We calculated the distance to the site's neighbours and change in volume per atom of 12 point defects in crystals that contain silicon with r2SCAN+D3(BJ), using VASP, and collect the values below.

\begin{tabular}{lrrrr}
\hline
crystal & crystal structure & defect & mean distance to neighbours (Å) & change in volume (\%) \\
\hline
GeSiC2 & P-6m2 & Bi-doped, cell of 36 atoms & 2.137 & 6.5 \\
SiH & P-3m1 & Sb-doped, cell of 36 atoms & 1.714 & 3.0 \\
SiSn7 & P-43m & Sb-doped, cell of 32 atoms & 2.904 & 2.5 \\
SiS2 & CdI2 type & Nb-doped, cell of 27 atoms & 2.450 & 2.4 \\
SiGe3O8 & C2/m & 16.7\% Ga & 1.944 & 1.3 \\
Mg8SiGe3 & Pm-3m & In-doped, cell of 24 atoms & 2.775 & 0.9 \\
Si3Sn2Pb3 & P3m1 & 16.7\% P & 2.628 & 0.7 \\
Si3GeSnC3 & P3m1 & 8.33\% N & 2.103 & 0.4 \\
CrSiTe3 & R-3 & Ge-doped, cell of 30 atoms & 2.520 & 0.2 \\
Si7Ge & R-3m & 25\% As, +0.8\% biaxial strain in the (0001) plane & 2.558 & 0.2 \\
InSiTe3 & P-31m & Bi-doped, cell of 30 atoms & 2.652 & -0.5 \\
SiGe9 & R3m & 11.1\% P & 2.368 & -1.1 \\
\hline
\end{tabular}

In these data, the change in volume per atom does not follow the distance to the site's neighbours in any clear way. Bi-doped GeSiC2 and Si3GeSnC3 with 8.33% N have nearly the same distance to the site's neighbours, 2.137 Å and 2.103 Å, but clearly different changes in volume per atom, 6.5 % and 0.4 %.